### Results for point defects in crystals that contain oxygen: maximum atomic spin moment and gap between filled and empty levels

For 9 point defects in crystals that contain oxygen, the maximum atomic spin moment and gap between filled and empty levels were calculated with PBE+U using SIESTA 5.4.2, and the results are collected in the table below. Before these calculations, all structures were relaxed using PBE.

| crystal | crystal structure | defect | max. spin moment of an atom (μB) | gap between filled and empty levels (eV) |
|---|---|---|---|---|
| Ba2SrTi3O9 | P3m1 | Bi-doped, cell of 30 atoms | 0.16 | 0.1 |
| KLiNb2O6 | R3 | Ti-doped, cell of 30 atoms | 0.19 | 0.0 |
| PbTiO3 | P4mm | 25% Sb | 0.27 | 0.2 |
| MgGa2O4 | spinel | Cu-doped, cell of 28 atoms | 0.55 | 0.0 |
| NaTi2BiO6 | C2/m | F-doped, cell of 30 atoms | 0.57 | 0.4 |
| SrCu3Sn4O12 | Im-3 | Ag-doped, cell of 40 atoms | 0.67 | 0.0 |
| TiSi2O6 | C2 | Si vacancy, cell of 35 atoms | 0.90 | 0.4 |
| Ti3MnO8 | P6_3mc | Ta-doped, cell of 24 atoms | 3.85 | 1.4 |
| LiSiNO | Pca2_1 | Mn-doped, cell of 32 atoms | 4.14 | 0.6 |

The gap between filled and empty levels and the maximum atomic spin moment broadly move together. A crystal with a larger gap between filled and empty levels will usually have a larger maximum atomic spin moment, though not always. PbTiO3 with 25% Sb and Ag-doped SrCu3Sn4O12 go against this tendency. The gap between filled and empty levels is larger for PbTiO3 with 25% Sb (0.2 eV) than for Ag-doped SrCu3Sn4O12 (0.0 eV), whereas the maximum atomic spin moment of PbTiO3 with 25% Sb, 0.27 μB, is smaller than that of Ag-doped SrCu3Sn4O12, 0.67 μB. Of the crystals in the table, Mn-doped LiSiNO has the largest maximum atomic spin moment (4.14 μB) and Bi-doped Ba2SrTi3O9 the smallest maximum atomic spin moment (0.16 μB).